We calculate the minimum direct gaps of 12 crystals that contain sulfur with SCAN0 in VASP and collect the values in the table below. All structures were relaxed with HSE06 before these calculations. The formula alone fixes the mean atomic mass, so it is not a calculated result.

```
crystal,structure,minimum direct gap (eV),mean atomic mass (u)
GaAuS2,I-42d,1.804,82.7
GaCd2AuS4,I-42m,2.228,77.5
GaCd2AgS4,I-42m,2.962,66.3
In2S3,R-3c,2.673,65.2
Ag2GeS3,Cmc2_1,2.702,64.1
GaCd2CuS4,I-42m,2.753,60.8
AgGaS2,I-42d,3.148,60.4
AlGaTeS2,Pmm2,4.199,57.7
ZrSnS4,P-4m2,2.691,56.4
GaCuS2,I-42d,3.075,49.3
KGaS2,I-42d,4.708,43.2
NaGaS2,I-42d,4.783,39.2
```

The minimum direct gap ranges from 1.804 eV for GaAuS2 to 4.783 eV for NaGaS2. The minimum direct gap and the mean atomic mass largely move in opposite directions. Compare GaCd2AgS4 with ZrSnS4: GaCd2AgS4 has the larger minimum direct gap (2.962 eV versus 2.691 eV) but the higher mean atomic mass (66.3 u versus 56.4 u). Along GaCd2CuS4 2.753 eV, GaCd2AgS4 2.962 eV, GaCd2AuS4 2.228 eV, where only one element moves down its group, the minimum direct gap goes up and down.